The maximum gap near the Fermi level, distance to the site's neighbours and change in volume per atom given below for 19 point defects in crystals that contain tin come from calculations with r2SCAN in the unnamed code.

| crystal | crystal structure | defect | max. gap near the Fermi level (eV) | mean distance to neighbours (Å) | change in volume (%) |
|---|---|---|---|---|---|
| ThPtSn | half-Heusler | La-doped, cell of 24 atoms | 0.83 | 3.0298 | 0.25 |
| Sn3Pb3SeS5 | Cm | 16.7% Li | 0.22 | 2.8925 | −5.47 |
| ScAuSn | half-Heusler | 12.5% Y | 0.22 | 2.8702 | 1.43 |
| Cd2Sn2AsP3 | C2 | 8.33% Se | 0.43 | 2.7264 | 1.64 |
| SnS2 | Fd-3m | Pd-doped, cell of 24 atoms | 1.18 | 2.4119 | −1.91 |
| Ba2SnO4 | I4/mmm | P-doped, cell of 35 atoms | 1.46 | 2.4032 | 5.03 |
| CdCu2SnS4 | I-42m | P-doped, cell of 32 atoms | 0.30 | 2.3593 | 0.11 |
| ZnSnP2 | I-42d | Pt-doped, cell of 40 atoms | 0.39 | 2.3185 | −1.75 |
| ZnSnO3 | R-3 | Ge-doped, cell of 40 atoms | 1.30 | 2.2661 | 2.07 |
| MgSnO3 | R-3 | Li-doped, cell of 40 atoms | 3.51 | 2.2204 | 0.35 |
| Zn3Al2SnO8 | Cm | Pb-doped, cell of 28 atoms | 0.98 | 2.1907 | 6.78 |
| Si5SnC6 | P3m1 | P-doped, cell of 48 atoms | 0.42 | 2.1848 | 2.35 |
| Ca2SnO4 | Pbam | C-doped, cell of 56 atoms | 1.66 | 2.1045 | 1.07 |
| CdSnO3 | R-3 | Al-doped, cell of 40 atoms | 1.69 | 2.0545 | −2.09 |
| GeSnO4 | Cmmm | Sb-doped, cell of 24 atoms | 1.17 | 2.0402 | 5.13 |
| SnSiO4 | Cmmm | Nb-doped, cell of 24 atoms | 2.10 | 2.0320 | 0.05 |
| SnO2 | rutile | 12.5% Pd | 1.42 | 2.0164 | −1.43 |
| Si3SnC4 | P-43m | Ga-doped, cell of 64 atoms | 2.00 | 2.0124 | −0.80 |
| Al4SnO8 | C2/m | N-doped, cell of 39 atoms | 2.65 | 2.0075 | 0.70 |

Of all the crystals listed, Pb-doped Zn3Al2SnO8 has the largest change in volume per atom (6.78 %) and Sn3Pb3SeS5 with 16.7% Li the smallest (−5.47 %). The change in volume per atom does not follow the maximum gap near the Fermi level in any evident way here. Taken as a group, the 3 crystals that contain sulfur average −2.42 % in change in volume per atom, against 1.30 % for all other entries.